The table lists the effective electron mass, band gap and effective hole mass of 12 crystals that contain aluminium, calculated with rSCAN in GPAW 26.7.0. The geometries come from an earlier relaxation with PBE.

```json
[
  {"crystal": "AlGa4InAs6", "structure": "C222", "electron mass (mₑ)": 0.04, "band gap (eV)": 0.7, "hole mass (mₑ)": 0.108},
  {"crystal": "Al2Ga2AsP3", "structure": "Fmm2", "electron mass (mₑ)": 0.37, "band gap (eV)": 1.8, "hole mass (mₑ)": 0.266},
  {"crystal": "Al4As3P", "structure": "P-43m", "electron mass (mₑ)": 0.31, "band gap (eV)": 1.7, "hole mass (mₑ)": 0.277},
  {"crystal": "AlGaCu2Se4", "structure": "I-4", "electron mass (mₑ)": 0.11, "band gap (eV)": 0.8, "hole mass (mₑ)": 0.302},
  {"crystal": "Al4AsP3", "structure": "P-43m", "electron mass (mₑ)": 0.30, "band gap (eV)": 1.6, "hole mass (mₑ)": 0.328},
  {"crystal": "Al4Sb2AsP", "structure": "Pm", "electron mass (mₑ)": 0.35, "band gap (eV)": 1.0, "hole mass (mₑ)": 0.332},
  {"crystal": "AlGaInN3", "structure": "P3m1", "electron mass (mₑ)": 0.17, "band gap (eV)": 1.1, "hole mass (mₑ)": 0.608},
  {"crystal": "AlGaBN3", "structure": "P3m1", "electron mass (mₑ)": 0.35, "band gap (eV)": 3.8, "hole mass (mₑ)": 0.654},
  {"crystal": "Al2InBN4", "structure": "Pm", "electron mass (mₑ)": 0.28, "band gap (eV)": 2.4, "hole mass (mₑ)": 0.691},
  {"crystal": "AlCuS2", "structure": "I-42d", "electron mass (mₑ)": 0.23, "band gap (eV)": 2.1, "hole mass (mₑ)": 0.857},
  {"crystal": "Al2CuAgS4", "structure": "I-4", "electron mass (mₑ)": 0.23, "band gap (eV)": 2.0, "hole mass (mₑ)": 1.051},
  {"crystal": "Li2Al2SiGe3O12", "structure": "P1", "electron mass (mₑ)": 0.45, "band gap (eV)": 4.3, "hole mass (mₑ)": 2.399}
]
```

- The largest effective hole mass in the table belongs to Li2Al2SiGe3O12, at 2.399 mₑ, and the smallest effective hole mass to AlGa4InAs6, at 0.108 mₑ.
- In most cases, the crystals with the larger band gap also have the larger effective hole mass.
- Al2Ga2AsP3 and Al4Sb2AsP run against this tendency. Al2Ga2AsP3 has the larger band gap of the two (1.8 eV against 1.0 eV), yet its effective hole mass is smaller (0.266 mₑ against 0.332 mₑ).